**Computed surface energy and mean nearest-neighbour distance across films with (111) faces**

The table covers 13 films with (111) faces. Each row gives surface energy and mean nearest-neighbour distance as calculated with PET-OMat-S, using UPET.

```
crystal,crystal structure,film,surface energy (J/m²),mean nearest-neighbour distance (Å)
TiZn3(111),Cu3Au type,6.7 Å,1.36,2.7059
Cs2ZrI6(111),Fm-3m,6.7 Å,0.02,3.1343
NiCu3(111),Cu3Au type,8.2 Å,1.60,2.5010
Co(111),fcc,8.1 Å,2.06,2.4364
Li2Se(111),antifluorite,6.9 Å,0.28,2.5551
Ag(111),fcc,9.6 Å,0.70,2.9225
CoPt3(111),Cu3Au type,4.4 Å,1.57,2.6169
YB6(111),Pm-3m,4.7 Å,1.49,1.7824
LiZn(111),Fd-3m,14.0 Å,1.21,2.6102
Ni3Cu(111),Cu3Au type,8.1 Å,1.90,2.4659
Ti(111),fcc,14.2 Å,1.57,2.8414
Pd(111),fcc,20.5 Å,1.26,2.7839
GaFe3(111),Cu3Au type,8.4 Å,1.81,2.5259
```

The mean nearest-neighbour distance is largest for Cs2ZrI6(111), at 3.1343 Å, and smallest for YB6(111), at 1.7824 Å. As a rule, though not a strict one, a crystal with a larger mean nearest-neighbour distance has a lower surface energy. Against this tendency, Ti(111) has a larger mean nearest-neighbour distance than Li2Se(111) (2.8414 Å against 2.5551 Å) and yet a higher surface energy (1.57 J/m² against 0.28 J/m²). The mean nearest-neighbour distance hardly separates Li2Se(111) (2.5551 Å) from GaFe3(111) (2.5259 Å), while the surface energy does: 0.28 J/m² for Li2Se(111), 1.81 J/m² for GaFe3(111).